**Crystals that contain aluminium: densities of states near the Fermi level**

This table covers 11 crystals that contain aluminium. It shows densities of states near the Fermi level. These were computed with r2SCAN, using GPAW 26.7.0. These calculations start from structures relaxed with PBEsol. Mean atomic mass comes from the formula alone. No calculation is needed.

| crystal | structure | DOS within 0.2 eV of the Fermi level (states/eV per atom) | mean atomic mass (u) |
|---|---|---|---|
| Nb3Al2W3 | R32 | 0.89 | 111 |
| Ti2Al3IrRu4 | P4mm | 0.45 | 77 |
| Al3NiCuRh | P4mm | 0.29 | 51 |
| AlCu | C2/m | 0.20 | 45 |
| MgAl2Cu | Cmcm | 0.27 | 35 |
| Al7Pt | Pmmm | 0.31 | 48 |
| Al7Cu | Pmmm | 0.37 | 32 |
| Al5Ga | C2/m | 0.38 | 34 |
| Al7Ni | P-6m2 | 0.36 | 31 |
| AlPd | CsCl type | 0.30 | 67 |
| Al2CuAg | P4mm | 0.34 | 56 |

Mean atomic mass does not tell us much about density of states near the Fermi level here. There is no clear pattern.